For 14 crystals that contain cobalt, densities of states near the Fermi level were calculated with PBE, using CP2K. The results are tabulated below. The crystal structures used here had been relaxed with PBEsol. The mass column is derived from the formula alone.

```json
[
  {"crystal": "Ta2Co", "structure": "I4/mcm", "DOS within 0.2 eV of the Fermi level (states/eV per atom)": 0.83, "mean atomic mass (u)": 140},
  {"crystal": "CoCu5AgPt", "structure": "Pmm2", "DOS within 0.2 eV of the Fermi level (states/eV per atom)": 0.91, "mean atomic mass (u)": 85},
  {"crystal": "CoPtO2", "structure": "R-3m", "DOS within 0.2 eV of the Fermi level (states/eV per atom)": 0.18, "mean atomic mass (u)": 72},
  {"crystal": "CoSe", "structure": "NiAs type", "DOS within 0.2 eV of the Fermi level (states/eV per atom)": 0.92, "mean atomic mass (u)": 69},
  {"crystal": "Al3CoNiPt", "structure": "P4mm", "DOS within 0.2 eV of the Fermi level (states/eV per atom)": 0.48, "mean atomic mass (u)": 66},
  {"crystal": "CoPdSeO", "structure": "R3m", "DOS within 0.2 eV of the Fermi level (states/eV per atom)": 0.67, "mean atomic mass (u)": 65},
  {"crystal": "Mn3Co4Ni", "structure": "Amm2", "DOS within 0.2 eV of the Fermi level (states/eV per atom)": 1.62, "mean atomic mass (u)": 57},
  {"crystal": "Co4SiGe", "structure": "P-6m2", "DOS within 0.2 eV of the Fermi level (states/eV per atom)": 0.95, "mean atomic mass (u)": 56},
  {"crystal": "Mn2Fe3Co", "structure": "P3m1", "DOS within 0.2 eV of the Fermi level (states/eV per atom)": 1.30, "mean atomic mass (u)": 56},
  {"crystal": "Al2CoRu", "structure": "Heusler", "DOS within 0.2 eV of the Fermi level (states/eV per atom)": 0.50, "mean atomic mass (u)": 53},
  {"crystal": "AlCo", "structure": "P6/mmm", "DOS within 0.2 eV of the Fermi level (states/eV per atom)": 1.12, "mean atomic mass (u)": 43},
  {"crystal": "AlCo", "structure": "P2_13", "DOS within 0.2 eV of the Fermi level (states/eV per atom)": 0.76, "mean atomic mass (u)": 43},
  {"crystal": "CoNi2Si6", "structure": "Immm", "DOS within 0.2 eV of the Fermi level (states/eV per atom)": 0.15, "mean atomic mass (u)": 38},
  {"crystal": "Al3Co", "structure": "Cu3Au type", "DOS within 0.2 eV of the Fermi level (states/eV per atom)": 0.38, "mean atomic mass (u)": 35}
]
```

In this set, density of states near the Fermi level does not follow mean atomic mass in any clear way. Mn3Co4Ni (57 u) and Co4SiGe (56 u) are close in mean atomic mass, yet their density of states near the Fermi level is 1.62 states/eV per atom and 0.95 states/eV per atom.